The values in the table below are the elastic constants C33 of 6 crystals of two elements, calculated with PET-OMAD-S using UPET 0.3.1. Unlike the other columns, the mean atomic mass was not calculated but simply taken from the formula.

| crystal | structure | mean atomic mass (u) | C33 (GPa) |
|---|---|---|---|
| Ta5P6 | P6_3/mcm | 99.1 | 149.6 |
| Si3Ge | P-4m2 | 39.2 | 128.2 |
| TaPd | P4/mmm | 143.7 | 333.2 |
| Pt2Sb3 | P6_3/mmc | 151.1 | 162.5 |
| LiI | wurtzite | 66.9 | 21.3 |
| NbGe2 | I4/mmm | 79.4 | 288.2 |

The mean atomic mass follows the elastic constant C33 fairly well, in the sense that crystals whose elastic constant C33 is higher mostly have a higher mean atomic mass too. An example that does not follow the pattern is Si3Ge, whose elastic constant C33 of 128.2 GPa exceeds the 21.3 GPa of LiI, while the mean atomic mass of Si3Ge (39.2 u) is lower than that of LiI (66.9 u).